### Crystals that contain yttrium compared by bulk modulus, Young's modulus and band gap

This table holds calculated values of bulk modulus, Young's modulus and band gap for 13 crystals that contain yttrium. The calculations used PBEsol and were run in VASP 6.6.1.

| crystal | structure | bulk modulus (GPa) | Young's modulus (GPa) | band gap (eV) |
|---|---|---|---|---|
| YAl2InN4 | P2/m | 205 | 309 | 1.4 |
| Y3GaN4 | P-4m2 | 124 | 85 | 1.1 |
| YGa2N3 | I-4m2 | 152 | 96 | 1.1 |
| Y2AlN3 | I4/mmm | 166 | 291 | 0.4 |
| YSc2AlN4 | P2/m | 201 | 336 | 0.2 |
| La3Y | Cu3Au type | 32 | 51 | 0.0 |
| YScN2 | P4/nmm | 183 | 333 | 0.0 |
| Y3Cu2Au | P-3m1 | 84 | 96 | 0.0 |
| YScP2 | P4/mmm | 96 | 155 | 0.0 |
| YB6 | Pm-3m | 178 | 209 | 0.0 |
| YScN2 | I4_1/amd | 187 | 332 | 0.0 |
| YCdAg2 | Heusler | 86 | 61 | 0.0 |
| Y6AlGaC2 | Fm-3m | 83 | 157 | 0.0 |

The bulk modulus spans from 32 GPa for La3Y to 205 GPa for YAl2InN4. As the Young's modulus grows, the bulk modulus tends to grow with it, though not in every case. Y6AlGaC2 and Y3GaN4 go against this tendency. Y6AlGaC2 has the higher Young's modulus (157 GPa against 85 GPa), yet its bulk modulus, 83 GPa, is lower than that of Y3GaN4, 124 GPa. The mean bulk modulus is 174 GPa for the 7 crystals that contain nitrogen and 93 GPa for the remaining ones.